**Calculated volume per atom, density and minimum direct gap for crystals of space group Cm**

Entries: 8 crystals of space group Cm. Columns: volume per atom, density and minimum direct gap, as calculated with r2SCAN+rVV10 in VASP 6.6.1.

```
crystal       volume per atom (Å³)  density (g/cm³)  minimum direct gap (eV)
Ge2Sb4Te5Se3                 29.12              6.1                      0.5
GeBiSbTe4                    32.45              6.7                      0.4
W4Te7Se                      25.23              9.4                      1.0
ZnPbSe2                      27.75              6.4                      1.4
AlB2AsN2                     14.06              3.0                      1.8
AlB2SbN2                     15.83              3.5                      1.4
CuCNO                        12.38              3.5                      2.8
SiGe7                        22.35              5.0                      0.2
```

- Crystals with a higher density mostly have a larger volume per atom.
- Not every pair follows this. For W4Te7Se the density is 9.4 g/cm³, for Ge2Sb4Te5Se3 it is 6.1 g/cm³, yet the volume per atom of W4Te7Se, at 25.23 Å³, is smaller than the 29.12 Å³ of Ge2Sb4Te5Se3.
- The density follows from two numbers, the mean atomic mass in u and the volume per atom in Å³. Their ratio times 1.6605 is the density in g/cm³.
- The volume per atom spans 12.38 Å³ (CuCNO) to 32.45 Å³ (GeBiSbTe4).
- Of the entries, 3 contain nitrogen. Their volume per atom averages 14.09 Å³, that of the others 27.38 Å³.